## Elastic constant C13, formation energy, volume per atom and elastic constant C33 of crystals that contain phosphorus

The table below lists the elastic constant C13, formation energy, volume per atom and elastic constant C33 of 11 crystals that contain phosphorus, calculated with SevenNet-l3i5 in SevenNet.

```
crystal     structure  C13 (GPa)  formation energy (eV/atom)  volume per atom (Å³)  C33 (GPa)
Mg2SnPBr3      P4/mmm      24.31                       −0.91                25.659      106.3
Ge3Sn3P8           R3      28.56                        0.19                22.110       39.5
In6Sb3As2P       P31m      28.65                       −0.16                32.482       71.0
MgSnP2           P3m1      28.98                       −0.28                25.807      104.6
AlInSbP         P-4m2      38.64                       −0.23                28.190       73.6
Al3AsPN          P3m1      56.42                       −0.55                17.938      142.1
MgOsP2            R3m      66.03                       −0.09                20.743       90.7
Al2PN            P3m1      66.61                       −0.73                14.693      201.3
MgIrP2            R3m      78.59                       −0.20                20.656      103.3
Fe2SbP          P-6m2     127.16                       −0.11                14.720      191.7
Ta2CrWP4         P3m1     154.16                       −0.71                14.898      364.2
```

The formation energy ranges from −0.91 eV/atom for Mg2SnPBr3 up to 0.19 eV/atom for Ge3Sn3P8. In general, where the elastic constant C33 is higher, the formation energy is lower, with some exceptions. Fe2SbP does not fit this tendency. Its elastic constant C33 is higher than that of MgSnP2 (191.7 GPa against 104.6 GPa), yet its formation energy is higher (−0.11 eV/atom against −0.28 eV/atom). With an elastic constant C33 of 106.3 GPa, Mg2SnPBr3 is very close to MgSnP2 at 104.6 GPa. In formation energy, however, the two are well apart, at −0.91 eV/atom and −0.28 eV/atom.